Crystals of space group R3m that contain oxygen: band gaps

The following data cover 6 crystals of space group R3m that contain oxygen. Their band gaps were calculated with PBEsol, using Quantum ESPRESSO. All crystal structures were relaxed beforehand with PBE. Mean atomic masses are taken from the formulae and do not come from the calculations.

```json
[
  {"crystal": "Zr2SiGeO8", "mean atomic mass (u)": 34.3, "band gap (eV)": 4.7},
  {"crystal": "KNbO3", "mean atomic mass (u)": 36.0, "band gap (eV)": 2.4},
  {"crystal": "ZnCdO2", "mean atomic mass (u)": 52.4, "band gap (eV)": 0.0},
  {"crystal": "NaNbO3", "mean atomic mass (u)": 32.8, "band gap (eV)": 2.4},
  {"crystal": "AlInO3", "mean atomic mass (u)": 38.0, "band gap (eV)": 1.9},
  {"crystal": "LiNbO3", "mean atomic mass (u)": 29.6, "band gap (eV)": 2.8}
]
```

On the whole, a larger band gap goes with a lower mean atomic mass. Zr2SiGeO8 is an exception: its band gap is larger than that of NaNbO3 (4.7 eV against 2.4 eV), yet its mean atomic mass is higher (34.3 u against 32.8 u). The band gap ranges from 0.0 eV for ZnCdO2 to 4.7 eV for Zr2SiGeO8.